**Results for crystals of the CsCl type that contain tungsten: lattice parameter a and Fermi velocity**

The lattice parameter a and Fermi velocity of 8 crystals of the CsCl type that contain tungsten were computed in GPAW 26.7.0 at the PBE level and are listed here.

```
crystal   a (Å)  mean Fermi velocity (×10⁵ m/s)
AuW      3.2365                             3.5
VW       3.0838                             5.7
RhW      3.1340                             3.9
CuW      3.0368                             3.9
AgW      3.2138                             3.7
TaW      3.2420                             6.8
TiW      3.1775                             4.4
NbW      3.2359                             7.7
```

The lattice parameter a and the Fermi velocity vary here without an evident connection. Replacing one element by the next heavier one in its group lowers the Fermi velocity each time: CuW 3.9 ×10⁵ m/s, AgW 3.7 ×10⁵ m/s, AuW 3.5 ×10⁵ m/s. The lattice parameter a barely differs between AuW (3.2365 Å) and TaW (3.2420 Å), while the Fermi velocity does: 3.5 ×10⁵ m/s against 6.8 ×10⁵ m/s.